Computed density and volume per atom of crystals that contain silicon

For 7 crystals that contain silicon, the density and volume per atom were calculated with PBEsol in CP2K 2026.2 and collected in the table below.

```
crystal      structure  density (g/cm³)  volume per atom (Å³)
Si2SnO6           C222            3.057                16.349
ZrSi4Ge4C          R3m            4.247                19.786
CoPd2RuSi8        R-3m            5.594                14.781
La2MnCoSi2       P-4m2            6.331                19.577
Ni5Pd2PtSi8         Pm            7.370                13.041
RuSi             P2_13            8.206                13.068
CoPtSiGe          P2_1           10.646                13.833
```

ZrSi4Ge4C came out with the largest volume per atom (19.786 Å³), while Ni5Pd2PtSi8 had the smallest (13.041 Å³). A higher density tended to go with a smaller volume per atom in this table. CoPtSiGe and Ni5Pd2PtSi8 did not fit this. The density of CoPtSiGe was higher (10.646 g/cm³ against 7.370 g/cm³), but its volume per atom, 13.833 Å³, was larger than the 13.041 Å³ of Ni5Pd2PtSi8. Since density is the mean atomic mass divided by the volume per atom, CoPtSiGe can be denser than Ni5Pd2PtSi8 despite its larger volume per atom. Its atoms are heavier on average: 88.7 u against 57.9 u.